### Mean nearest-neighbour distance and surface energy across films that contain selenium

The numbers below are calculated, not measured. They give mean nearest-neighbour distance and surface energy for 8 films that contain selenium, from CHGNet 0.3.0+D3(BJ) runs in the chgnet package.

| crystal | crystal structure | film | mean nearest-neighbour distance (Å) | surface energy (J/m²) |
|---|---|---|---|---|
| Ga2Se3(0001) | P6_122 | 6.4 Å | 2.4126 | 0.153 |
| CdSe2O5(001) | C2/c | 13.1 Å | 1.7837 | 0.304 |
| Ag2Se(100) | P2_12_12_1 | 6.7 Å | 2.6501 | 0.515 |
| Zn2SeS(11-20) | R3m | 7.9 Å | 2.3255 | 0.550 |
| HfSiSe(100) | P4/nmm | 7.1 Å | 2.5886 | 1.411 |
| BeSe(110) | zinc blende | 9.0 Å | 2.1494 | 0.720 |
| BaTiAg2Se4(001) | I222 | 8.4 Å | 2.5649 | 0.361 |
| ZnSe(110) | zinc blende | 4.0 Å | 2.3940 | 0.444 |

I see no clear link between surface energy and mean nearest-neighbour distance in this table. The largest mean nearest-neighbour distance in the table belongs to Ag2Se(100) (2.6501 Å). The smallest belongs to CdSe2O5(001) (1.7837 Å).